**Calculated mean nearest-neighbour distance and Young's modulus of crystals that contain tungsten**

This memo covers 14 crystals that contain tungsten. Their mean nearest-neighbour distance and Young's modulus were calculated with the unnamed plane-wave code using rVV10, and the results are tabulated below.

```json
[
  {"crystal": "WMoSe6", "structure": "Amm2", "mean nearest-neighbour distance (Å)": 2.420, "Young's modulus (GPa)": 52},
  {"crystal": "WMoTe4", "structure": "Cm", "mean nearest-neighbour distance (Å)": 2.766, "Young's modulus (GPa)": 62},
  {"crystal": "WMoTe4", "structure": "Pmma", "mean nearest-neighbour distance (Å)": 2.766, "Young's modulus (GPa)": 67},
  {"crystal": "WMoTe4", "structure": "P-6m2", "mean nearest-neighbour distance (Å)": 2.767, "Young's modulus (GPa)": 68},
  {"crystal": "W4Te5S3", "structure": "Cm", "mean nearest-neighbour distance (Å)": 2.573, "Young's modulus (GPa)": 71},
  {"crystal": "W2Te3Se", "structure": "P-3m1", "mean nearest-neighbour distance (Å)": 2.708, "Young's modulus (GPa)": 73},
  {"crystal": "W4Te3S5", "structure": "Cm", "mean nearest-neighbour distance (Å)": 2.516, "Young's modulus (GPa)": 79},
  {"crystal": "WSe2", "structure": "P6_3/mmc", "mean nearest-neighbour distance (Å)": 2.574, "Young's modulus (GPa)": 83},
  {"crystal": "WMoSe2S2", "structure": "P3m1", "mean nearest-neighbour distance (Å)": 2.505, "Young's modulus (GPa)": 86},
  {"crystal": "WMoS4", "structure": "P-3m1", "mean nearest-neighbour distance (Å)": 2.438, "Young's modulus (GPa)": 93},
  {"crystal": "WMo3O12", "structure": "Pm", "mean nearest-neighbour distance (Å)": 1.784, "Young's modulus (GPa)": 110},
  {"crystal": "WMoO6", "structure": "Pmn2_1", "mean nearest-neighbour distance (Å)": 1.791, "Young's modulus (GPa)": 116},
  {"crystal": "ZnWO4", "structure": "P2/c", "mean nearest-neighbour distance (Å)": 1.891, "Young's modulus (GPa)": 131},
  {"crystal": "WO2", "structure": "P6_3/mmc", "mean nearest-neighbour distance (Å)": 2.066, "Young's modulus (GPa)": 155}
]
```

The mean nearest-neighbour distance ranges from 1.784 Å for WMo3O12 to 2.767 Å for WMoTe4 (P-6m2). On the whole, crystals with a higher Young's modulus have a smaller mean nearest-neighbour distance.

W2Te3Se and WMoSe6 are an exception: the Young's modulus of W2Te3Se is higher (73 GPa against 52 GPa), but its mean nearest-neighbour distance of 2.708 Å is larger than that of WMoSe6 (2.420 Å). WO2 and WMo3O12 are a further exception: WO2 has the higher Young's modulus (155 GPa against 110 GPa), yet its mean nearest-neighbour distance, at 2.066 Å, is larger than that of WMo3O12 at 1.784 Å.